The table lists 7 crystals that contain zinc with their volume per atom and band gap. We calculated these values with r2SCAN, using VASP.

```
crystal,structure,volume per atom (Å³),band gap (eV)
ZnPb3S4,Pm-3m,24.405,0.0
Zn3PbSe4,Pm-3m,21.618,0.0
ZnSnO2,Pm,15.107,0.5
MgZn2Cd3O6,P31m,14.049,0.7
Zn2CdS3,P3m1,21.399,1.9
CaZn6CdS8,P-42m,21.509,2.5
ZnF2,Pbcn,11.389,4.3
```

The volume per atom reaches its maximum of 24.405 Å³ for ZnPb3S4. Its minimum, 11.389 Å³, belongs to ZnF2. A larger band gap usually goes with a smaller volume per atom in this set. Compare CaZn6CdS8 with ZnSnO2. The band gap is larger for CaZn6CdS8 (2.5 eV against 0.5 eV). The volume per atom is larger for CaZn6CdS8 (21.509 Å³ against 15.107 Å³). The 3 crystals that contain sulfur have a mean volume per atom of 22.438 Å³. The remaining crystals average 15.541 Å³.